# Crystals that contain indium, calculated density and minimum optical phonon frequency

The table lists density and minimum optical phonon frequency for 10 crystals that contain indium. All values were calculated at the r2SCAN level with GPAW 26.7.0.

```json
[
  {"crystal": "AlInAs2", "structure": "R3m", "density (g/cm³)": 4.744, "min. optical phonon at Γ (cm⁻¹)": 59.48},
  {"crystal": "InAlSb2", "structure": "P-4m2", "density (g/cm³)": 4.989, "min. optical phonon at Γ (cm⁻¹)": 54.37},
  {"crystal": "AlIn3As4", "structure": "P-43m", "density (g/cm³)": 5.189, "min. optical phonon at Γ (cm⁻¹)": 52.30},
  {"crystal": "AlIn2Sb3", "structure": "Imm2", "density (g/cm³)": 5.215, "min. optical phonon at Γ (cm⁻¹)": 50.03},
  {"crystal": "InCuSeS", "structure": "Pmm2", "density (g/cm³)": 5.250, "min. optical phonon at Γ (cm⁻¹)": 55.85},
  {"crystal": "GaInAs2", "structure": "P-4m2", "density (g/cm³)": 5.433, "min. optical phonon at Γ (cm⁻¹)": 63.20},
  {"crystal": "In3Sb2As", "structure": "I-4m2", "density (g/cm³)": 5.618, "min. optical phonon at Γ (cm⁻¹)": 40.76},
  {"crystal": "GaIn2Sb3", "structure": "Imm2", "density (g/cm³)": 5.622, "min. optical phonon at Γ (cm⁻¹)": 38.58},
  {"crystal": "AlGaIn2Te4", "structure": "I-42m", "density (g/cm³)": 5.623, "min. optical phonon at Γ (cm⁻¹)": -35.75},
  {"crystal": "InAgSe2", "structure": "P-4m2", "density (g/cm³)": 5.644, "min. optical phonon at Γ (cm⁻¹)": 31.58}
]
```

A higher density mostly goes with a lower minimum optical phonon frequency here. Compare GaInAs2 (density 5.433 g/cm³, minimum optical phonon frequency 63.20 cm⁻¹) with InAlSb2 (density 4.989 g/cm³, minimum optical phonon frequency 54.37 cm⁻¹). Here the crystal with the higher density has the higher minimum optical phonon frequency. The comparison of InCuSeS with AlIn3As4 gives one more exception. Here InCuSeS has the higher density of the two, at 5.250 g/cm³ compared with 5.189 g/cm³. But InCuSeS has a higher minimum optical phonon frequency, at 55.85 cm⁻¹ compared with 52.30 cm⁻¹ for AlIn3As4. 5 crystals in the table contain aluminium. Their mean density is 5.152 g/cm³, compared with 5.513 g/cm³ for the remaining ones. The highest density in the table belongs to InAgSe2, at 5.644 g/cm³. The lowest belongs to AlInAs2, at 4.744 g/cm³. Compare GaIn2Sb3 and AlGaIn2Te4. The density is almost equal (5.622 g/cm³ and 5.623 g/cm³). The minimum optical phonon frequency is clearly different (38.58 cm⁻¹ and −35.75 cm⁻¹). A negative frequency in the table below is an imaginary one. Its presence tells us the structure cannot stay in this form.